# Calculated degree of spin polarisation near the Fermi level and net spin moment per atom for crystals of three elements

Below you'll find degree of spin polarisation near the Fermi level and net spin moment per atom of 16 crystals of three elements, as calculated with r2SCAN in VASP. The crystal structures had been relaxed with PBEsol before these calculations. Keep in mind that the mean atomic mass is simply worked out from the formula.

```
crystal    structure  mean atomic mass (u)  degree of spin polarisation (%)  net moment per atom (μB)
Pr2SO2         P-3m1                 69.18                            100.0                     0.800
VCo2Si       Heusler                 49.22                             99.6                     0.750
KVTe2            R3m                 86.31                             93.9                     0.504
LaCoO3          Imma                 49.17                             93.7                     0.400
CoNi2Cu         P2/m                 59.97                             67.3                     0.777
VTeO            Cmmm                 64.85                             64.1                     0.474
CoNiPt2         P3m1                126.95                             63.0                     0.850
Co5CuPt2        P3m1                 93.55                             62.1                     1.203
FePd6Pt       P4/mmm                111.18                             46.3                     0.686
Co3PtSi4        Amm2                 60.53                             45.6                     0.247
MnFeNi6       P4/mmm                 57.87                             35.9                     1.339
CaMnSn        P4/nmm                 71.24                             35.8                     1.426
Mn2FeNi3        Pmmm                 56.97                             34.1                     1.925
Mn3Fe3Sn2      P-6m2                 71.22                             30.4                     1.916
TiAlAg6         Pmm2                 90.26                             23.5                     0.106
BaCoS2        P4/nmm                 65.10                             17.4                     0.423
```

No clear trend links mean atomic mass to degree of spin polarisation near the Fermi level in this set.